## Results for single layers that contain oxygen: ionisation energy, effective hole mass and effective electron mass

The table lists the ionisation energy, effective hole mass and effective electron mass of 8 single layers that contain oxygen, calculated with r2SCAN in VASP.

| crystal | ionisation energy (eV) | hole mass (mₑ) | electron mass (mₑ) |
|---|---|---|---|
| CaH2O2 | 5.2 | 1.352 | 0.758 |
| NiH2O2 | 2.9 | 1.163 | 0.714 |
| MgH2O2 | 4.8 | 1.140 | 0.768 |
| CdMoTeO6 | 8.3 | 3.622 | 1.090 |
| SrO | 3.4 | 0.622 | 0.871 |
| SnO2 | 8.7 | 3.443 | 0.345 |
| PtO2 | 7.3 | 2.798 | 1.445 |
| ZnMoTeO6 | 8.1 | 3.691 | 1.009 |

Of all entries, SnO2 has the highest ionisation energy, at 8.7 eV. NiH2O2 has the lowest, at 2.9 eV. A larger effective hole mass generally goes with a higher ionisation energy.

Compare ZnMoTeO6 and SnO2. The effective hole mass is larger for ZnMoTeO6 (3.691 mₑ) than for SnO2 (3.443 mₑ), while the ionisation energy is lower for ZnMoTeO6 (8.1 eV) than for SnO2 (8.7 eV). The 3 crystals that contain hydrogen have a mean ionisation energy of 4.3 eV, against 7.2 eV for the others.